For this exercise, the band gap and electron affinity of 13 films with (110) faces were calculated with HSE06@PBE, using GPAW, and collected in the table below. Before these calculations, the crystal structures had been relaxed with PBE.

```
crystal	crystal structure	film	band gap (eV)	electron affinity (eV)
ZnSiP2(110)	I-42d	5.7 Å	0.93	5.019
RbAu(110)	CsCl type	14.8 Å	0.97	2.761
BP(110)	zinc blende	11.3 Å	1.07	4.920
In3AsP2(110)	–	13 Å, As at the surface	1.45	3.875
SiSn(110)	zinc blende	8.6 Å, H-capped	1.76	3.167
Al2Ga2PN3(110)	Fmm2	4.8 Å	1.81	3.468
BaSe(110)	rock salt	18.9 Å	2.47	2.026
SiC(110)	zinc blende	6.2 Å, H-capped	3.45	2.328
SiS2(110)	I-42d	14.0 Å	3.60	3.942
RbNaHI(110)	P4mm	12.3 Å	4.10	1.327
CsI(110)	rock salt	11.1 Å	4.36	1.487
NaC(110)	I4_1/acd	7.2 Å	4.56	1.300
RbNaICl(110)	P4mm	12.9 Å	4.76	1.650
```

The largest electron affinity in the table belonged to ZnSiP2(110), at 5.019 eV, while NaC(110) had the smallest electron affinity, at 1.300 eV. On the whole, the electron affinity was smaller where the band gap was larger. One exception was SiS2(110). Its band gap of 3.60 eV was larger than the 0.97 eV of RbAu(110), but its electron affinity of 3.942 eV was larger than the 2.761 eV of RbAu(110). The 4 crystals that contain phosphorus had a mean electron affinity of 4.321 eV, against 2.221 eV for the rest.